Data: maximum shift of a host atom and defect formation energy of 9 point defects in crystals that contain tellurium, each value calculated in VASP 6.6.1 with PBE+D3(BJ).

```
crystal     crystal structure                                                       defect  max. shift of a host atom (Å)  defect formation energy (eV)
LaGaTe3                  P3m1                                 La vacancy, cell of 34 atoms                            0.9                           5.7
Mo4TeSe4S3                 Cm                   Se vacancy (site 4 of 4), cell of 23 atoms                            0.0                           3.1
Pt3TeSe5                   Cm                   Se vacancy (site 5 of 5), cell of 26 atoms                            0.1                           2.4
Pt2Te3                   R-3m  Te-on-Pt antisite (next to 3 Pt and 3 Te), cell of 30 atoms                            0.3                           1.8
ZrTe2               CdI2 type                                 Te vacancy, cell of 26 atoms                            0.3                           1.5
InSbTe3                   R3m                          Te-on-In antisite, cell of 35 atoms                            0.1                           0.8
BiSb3Te6                   Pm            Sb-on-Te antisite (site 4 of 6), cell of 30 atoms                            0.2                           0.5
Pt3TeSe2S3                 Cm             Se-on-S antisite (site 2 of 3), cell of 27 atoms                            0.0                           0.1
ZrSnTe2S2                P3m1           Sn-on-Te antisite (next to 3 Sn), cell of 24 atoms                            0.5                           0.0
```

The defect formation energy ranges from 0.0 eV for the Sn-on-Te antisite in ZrSnTe2S2 to 5.7 eV for the La vacancy in LaGaTe3. The defect formation energy does not follow the maximum shift of a host atom in any evident way in this table. The defects considered carry no charge, and the reference for exchanged atoms is the pure elements.